Using LAK as implemented in VASP 6.6.1, the formation energy, mean nearest-neighbour distance, band gap and density were calculated for 10 crystals of space group I4_1/amd. The results are shown below.

```
crystal  formation energy (eV/atom)  mean nearest-neighbour distance (Å)  band gap (eV)  density (g/cm³)
TaB2                        -0.6179                                1.996           0.00           12.069
MoB2                        -0.2568                                1.990           0.00            7.356
NbB2                        -0.7204                                2.004           0.00            6.759
ThSiO4                      -3.7331                                1.764           5.59            6.552
NbBiO4                      -2.2129                                1.962           3.40            6.256
BiVO4                       -2.2146                                1.845           3.06            6.093
SbO2                        -1.3233                                2.136           0.00            5.474
CaZnO2                      -2.4255                                2.096           3.09            4.659
LiAlO2                      -2.9719                                1.900           7.42            3.510
NaS4I                       -0.1634                                2.361           0.00            2.533
```

Looking down the mean nearest-neighbour distance column, the largest value belongs to NaS4I (2.361 Å) and the smallest to ThSiO4 (1.764 Å). Crystals with a larger mean nearest-neighbour distance mostly have a smaller band gap. A case that runs against it is CaZnO2, whose mean nearest-neighbour distance of 2.096 Å exceeds the 1.990 Å of MoB2, while its band gap of 3.09 eV is larger than the value for MoB2, 0.00 eV.